### Transverse speed of sound, estimated Vickers hardness and mean nearest-neighbour distance in a set of crystals of space group C222

Below are 8 crystals of space group C222. Their transverse speed of sound, estimated Vickers hardness and mean nearest-neighbour distance come from PBEsol calculations carried out in the unnamed code.

| crystal | transverse speed of sound (km/s) | estimated Vickers hardness (GPa) | mean nearest-neighbour distance (Å) |
|---|---|---|---|
| Ga2InSb3 | 2.1 | 3.9 | 2.6826 |
| In6SbAsP4 | 2.3 | 4.2 | 2.5844 |
| AlGa3In2As6 | 2.6 | 5.4 | 2.4880 |
| Al5InAs6 | 3.0 | 5.6 | 2.4701 |
| Al2Ga3InAs6 | 2.8 | 5.8 | 2.4689 |
| AlGa2In3P6 | 3.0 | 6.0 | 2.4175 |
| Al2Ga4As5P | 3.1 | 6.5 | 2.4186 |
| Al2Ga4P3N3 | 4.0 | 10.4 | 2.0492 |

A larger mean nearest-neighbour distance tends to go with a lower estimated Vickers hardness in this table. The tendency does not hold for Al2Ga4As5P and AlGa2In3P6. Although Al2Ga4As5P has the larger mean nearest-neighbour distance, 2.4186 Å compared with 2.4175 Å, its estimated Vickers hardness of 6.5 GPa is higher than the 6.0 GPa of AlGa2In3P6. The mean nearest-neighbour distance ranges from 2.0492 Å for Al2Ga4P3N3 to 2.6826 Å for Ga2InSb3.